The table lists elastic constant C44 and density for 15 crystals that contain mercury, calculated with SevenNet-0 in SevenNet.

```
crystal,structure,C44 (GPa),density (g/cm³)
Mg3HgSeS3,P3m1,14,3.747
Be3HgS4,P3m1,27,4.345
Li2HgSiTe4,I-42m,10,5.049
Cd7HgTe2S6,P3m1,11,5.197
CdHgS2,P3m1,10,5.854
ZnCd2HgSe4,P3m1,11,5.860
ZnCd2HgTe4,P3m1,9,5.981
Zn5HgO6,P3m1,22,6.511
Hg2SnF6,P-31m,17,6.637
MgHg5Se3S3,P3m1,9,6.663
MgHgO2,R-3m,2,7.656
Ca2Hg3Sn,R-3m,7,8.095
MnHgO3,cubic perovskite,36,8.891
Hg2TeSe,P4/mmm,16,9.362
HgReO3,cubic perovskite,37,11.624
```

Of all entries, HgReO3 has the highest elastic constant C44, 37 GPa, and MgHgO2 the lowest elastic constant C44, 2 GPa. Here elastic constant C44 says little about density. For the 4 crystals that contain oxygen, mean elastic constant C44 is 24 GPa. For all others it is 13 GPa.